### Effective electron mass and minimum direct gap computed for a set of crystals that contain caesium

The table lists the effective electron mass and minimum direct gap of 10 crystals that contain caesium, calculated with GLLB-SC in GPAW 26.7.0. All structures used here had been relaxed beforehand with PBEsol. The mean atomic mass followed from the formula and was not part of the calculated results.

<table>
<tr><th>crystal</th><th>electron mass (mₑ)</th><th>minimum direct gap (eV)</th><th>mean atomic mass (u)</th></tr>
<tr><td>CsCu2I3 (Cmcm)</td><td>0.33</td><td>3.87</td><td>107</td></tr>
<tr><td>Cs3Sb (Fm-3m)</td><td>0.46</td><td>2.91</td><td>130</td></tr>
<tr><td>CsCaF3 (cubic perovskite)</td><td>0.49</td><td>12.82</td><td>46</td></tr>
<tr><td>Cs2LiBiBr6 (Fm-3m)</td><td>0.55</td><td>5.18</td><td>96</td></tr>
<tr><td>Cs2NaInCl6 (Fm-3m)</td><td>0.56</td><td>5.94</td><td>62</td></tr>
<tr><td>Cs2SnCl6 (Fm-3m)</td><td>0.67</td><td>5.00</td><td>66</td></tr>
<tr><td>Cs2HfS3 (P2_1/m)</td><td>0.83</td><td>3.06</td><td>90</td></tr>
<tr><td>Cs2LiYCl6 (Fm-3m)</td><td>1.17</td><td>8.43</td><td>57</td></tr>
<tr><td>CsO (P6_3/mmc)</td><td>1.59</td><td>5.26</td><td>74</td></tr>
<tr><td>Cs4TiSnCl12 (P4/mmm)</td><td>4.66</td><td>4.12</td><td>62</td></tr>
</table>

At 12.82 eV, CsCaF3 showed the largest minimum direct gap of the table. Cs3Sb showed the smallest minimum direct gap, at 2.91 eV. A higher mean atomic mass generally went together with a smaller minimum direct gap. One exception was CsO: its mean atomic mass was higher than that of Cs4TiSnCl12 (74 u against 62 u), yet its minimum direct gap was larger (5.26 eV against 4.12 eV).